The table that follows gathers 15 hydrogen interstitials together with their maximum shift of a host atom and defect formation energy. The values are not measured but calculated, with PBEsol as implemented in GPAW 26.7.0.

| crystal | crystal structure | defect | max. shift of a host atom (Å) | defect formation energy (eV) |
|---|---|---|---|---|
| C | diamond | H interstitial, cell of 55 atoms | 0.352 | 5.22 |
| CsCl | rock salt | H interstitial, cell of 33 atoms | 0.033 | 2.23 |
| MnB2 | P6/mmm | H interstitial, cell of 25 atoms | 0.076 | 2.03 |
| Li2S | antifluorite | H interstitial, cell of 49 atoms | 0.029 | 1.93 |
| ZnTe | I-4m2 | H interstitial, +1.6% biaxial strain in the (001) plane, cell of 33 atoms | 0.237 | 1.86 |
| Si | P6_3/mmc | H interstitial, cell of 37 atoms | 0.436 | 1.42 |
| Si3Ge5 | P3m1 | H interstitial, cell of 33 atoms | 0.479 | 1.34 |
| Ga2HgS4 | I-4 | H interstitial, cell of 36 atoms | 0.362 | 1.33 |
| GeO2 | Pbcn | H interstitial, cell of 25 atoms | 0.144 | 1.25 |
| MgZn3O4 | P3m1 | H interstitial, cell of 33 atoms | 0.785 | 1.20 |
| Zn3Hg3Te5Se | P3m1 | H interstitial, cell of 37 atoms | 1.383 | 1.19 |
| HfSi4GeN8 | I-4 | H interstitial, cell of 29 atoms | 0.334 | 1.12 |
| HfGeO4 | Cmmm | H interstitial, cell of 25 atoms | 0.230 | 0.46 |
| Ba3SrSi8 | R32 | H interstitial, cell of 25 atoms | 0.257 | 0.08 |
| ZrSi | Cmcm | H interstitial, cell of 25 atoms | 0.056 | −0.04 |

The maximum shift of a host atom ranges from 0.029 Å for the H interstitial in Li2S to 1.383 Å for the H interstitial in Zn3Hg3Te5Se. I can see no clear relation between defect formation energy and maximum shift of a host atom in this table. The H interstitial in MgZn3O4 and the H interstitial in Zn3Hg3Te5Se have nearly the same defect formation energy, 1.20 eV and 1.19 eV, but clearly different maximum shifts of a host atom: 0.785 Å and 1.383 Å. If I take only the 3 crystals that contain zinc, the mean maximum shift of a host atom comes to 0.802 Å. The remaining crystals give a mean of 0.232 Å.